# Mean nearest-neighbour distance, band gap and net spin moment per atom of crystals that contain fluorine

This brief covers 10 crystals that contain fluorine. For each, it gives mean nearest-neighbour distance, band gap and net spin moment per atom. The values come from PBE calculations run in Quantum ESPRESSO.

\begin{tabular}{lrrrr}
\hline
crystal & structure & mean nearest-neighbour distance (Å) & band gap (eV) & net moment per atom (μB) \\
\hline
KCoF3 & cubic perovskite & 2.2194 & 0.000 & 0.00 \\
Rb2CrHgF6 & Fm-3m & 2.2654 & 0.000 & 0.21 \\
Li2MoF6 & P4\_2/mnm & 1.9941 & 0.000 & 0.22 \\
CaLiVF6 & P-31c & 2.0065 & 0.264 & 0.22 \\
NaLi2CrF6 & Fm-3m & 2.1285 & 2.318 & 0.30 \\
LiRuF6 & R-3 & 1.9071 & 1.194 & 0.38 \\
FeNiF4 & Cmmm & 2.0108 & 0.000 & 0.39 \\
Cs2NaFeF6 & Fm-3m & 2.2652 & 1.804 & 0.50 \\
CsMnF3 & cubic perovskite & 2.3738 & 2.059 & 1.00 \\
MnClF & half-Heusler & 2.5229 & 2.394 & 1.67 \\
\hline
\end{tabular}

The trend is positive. A larger band gap usually comes with a larger net spin moment per atom. Not every pair fits. For CaLiVF6, the band gap is 0.264 eV, larger than the 0.000 eV of FeNiF4. Its net spin moment per atom of 0.22 μB is smaller than the 0.39 μB of FeNiF4.